For 7 crystals of space group P3m1, PET-OMat-S+D3(BJ) calculations in UPET yield the elastic constant C44, lattice parameter a, estimated Vickers hardness and formation energy shown in the table.

| crystal | C44 (GPa) | a (Å) | estimated Vickers hardness (GPa) | formation energy (eV/atom) |
|---|---|---|---|---|
| GaAlN2 | 100 | 3.15 | 18 | -1.080 |
| Si6GeSn5 | 28 | 4.19 | 5 | 0.137 |
| Al3Ga3As5P | 36 | 3.99 | 6 | -0.373 |
| Ga5InP6 | 36 | 3.89 | 6 | -0.342 |
| Ga2InN3 | 71 | 3.31 | 13 | -0.359 |
| Al2Ga4Sb3As3 | 29 | 4.17 | 5 | -0.185 |
| InAlN2 | 68 | 3.31 | 12 | -0.680 |

Si6GeSn5 tops the table in formation energy with 0.137 eV/atom. GaAlN2 sits at the bottom with -1.080 eV/atom. Crystals with a higher formation energy mostly have a lower elastic constant C44. Ga2InN3 and Al3Ga3As5P go the other way. Ga2InN3 has the higher formation energy, -0.359 eV/atom against -0.373 eV/atom, and still its elastic constant C44 is higher, 71 GPa against 36 GPa.